Crystals of space group P2_1 that contain germanium, with calculated formation energy and density of states near the Fermi level

Calculations with PBE in VASP 6.6.1 gave the formation energy and density of states near the Fermi level of 9 crystals of space group P2_1 that contain germanium, which are collected in the table. Mean atomic masses follow from the formulas alone and are not part of the computed results.

```
crystal   mean atomic mass (u)  formation energy (eV/atom)  DOS within 0.2 eV of the Fermi level (states/eV per atom)
MnMoGe2                   74.0                       -0.10                                                      0.579
PdWGe2                   108.9                       -0.07                                                      0.332
NiPtSiGe                  88.6                       -0.31                                                      0.411
CoPdSiGe                  66.5                       -0.28                                                      0.431
Pd2SiGe                   78.4                       -0.37                                                      0.306
CoPdGe2                   77.7                       -0.20                                                      0.510
Re2SiGe                  118.3                       -0.05                                                      0.713
Ni2SiGe                   54.5                       -0.27                                                      0.388
Pt2SiGe                  122.7                       -0.42                                                      0.228
```

Among these crystals the density of states near the Fermi level is highest for Re2SiGe (0.713 states/eV per atom) and lowest for Pt2SiGe (0.228 states/eV per atom). A higher density of states near the Fermi level mostly goes together with a higher formation energy in this table. CoPdSiGe and PdWGe2 do not follow the tendency. The density of states near the Fermi level is 0.431 states/eV per atom for CoPdSiGe and 0.332 states/eV per atom for PdWGe2, so higher for CoPdSiGe, while the formation energy of CoPdSiGe (-0.28 eV/atom) is lower than that of PdWGe2 (-0.07 eV/atom).